## Calculated Poisson's ratio, entropy at 298 K and Young's modulus for crystals that contain oxygen

For 7 crystals that contain oxygen, the Poisson's ratio, entropy at 298 K and Young's modulus were calculated with PET-OMAD-S in UPET 0.3.1. The results are listed in the table below. The mean atomic mass is obtained from the formula alone and is not an outcome of the calculations.

| crystal | mean atomic mass (u) | Poisson's ratio | entropy at 298 K (J/(K·mol of atoms)) | Young's modulus (GPa) |
|---|---|---|---|---|
| Sr3PbO (Pm-3m) | 97 | 0.173 | 41 | 85 |
| WMoPb2O8 (I-4) | 69 | 0.346 | 28 | 65 |
| CoAgO2 (P6_3/mmc) | 50 | 0.340 | 19 | 170 |
| SiSn3O8 (Immm) | 43 | 0.301 | 16 | 238 |
| RuSiO4 (I4_1md) | 32 | 0.285 | 12 | 354 |
| NbAlO4 (P2/c) | 31 | 0.324 | 15 | 216 |
| ZrTi3O8 (C222) | 30 | 0.384 | 18 | 128 |

The entropy at 298 K ranges from 12 J/(K·mol of atoms) for RuSiO4 to 41 J/(K·mol of atoms) for Sr3PbO. There is a general tendency for the Young's modulus to be lower where the entropy at 298 K is higher. The tendency does not hold for Sr3PbO and WMoPb2O8. The entropy at 298 K of Sr3PbO, 41 J/(K·mol of atoms), is higher than that of WMoPb2O8, 28 J/(K·mol of atoms), but its Young's modulus, 85 GPa, is higher than the 65 GPa of WMoPb2O8.